### Change in volume per atom and substitution energy for a set of zinc-doped crystals

Below are 9 zinc-doped crystals with their change in volume per atom and substitution energy. Each value was calculated in SevenNet with SevenNet-0.

```
crystal,crystal structure,defect,change in volume (%),substitution energy (eV)
Al3Rh,P4/mmm,"Zn-doped, cell of 32 atoms",0.8,2.52
Al2GaInO6,R3,"Zn-doped, cell of 40 atoms",1.1,2.20
InTe,rock salt,"Zn-doped, cell of 32 atoms",-1.9,0.26
GaAl3N4,Pmc2_1,"Zn-doped, cell of 32 atoms",1.3,3.79
ScAlIn2O6,R3,"Zn-doped, cell of 40 atoms",2.0,4.95
SiC,P6_3mc,"Zn-doped, cell of 32 atoms",1.8,3.74
Si,Cmcm,"Zn-doped, cell of 60 atoms",0.2,0.49
LaNiBN,P4/nmm,"Zn-doped, cell of 32 atoms",0.7,0.51
LiC6,P6/mmm,"Zn-doped, cell of 28 atoms",16.2,2.45
```

Sorting by change in volume per atom roughly sorts by substitution energy too. Crystals with a larger change in volume per atom mostly have a higher substitution energy. One exception is Zn-doped LiC6. It has a larger change in volume per atom than Zn-doped GaAl3N4 (16.2 % against 1.3 %), but its substitution energy is lower (2.45 eV against 3.79 eV).

Zn-doped ScAlIn2O6 has the highest substitution energy in the table, 4.95 eV. Zn-doped InTe has the lowest substitution energy, 0.26 eV. For the 4 crystals that contain aluminium, the substitution energy averages 3.37 eV. For the remaining crystals it averages 1.49 eV.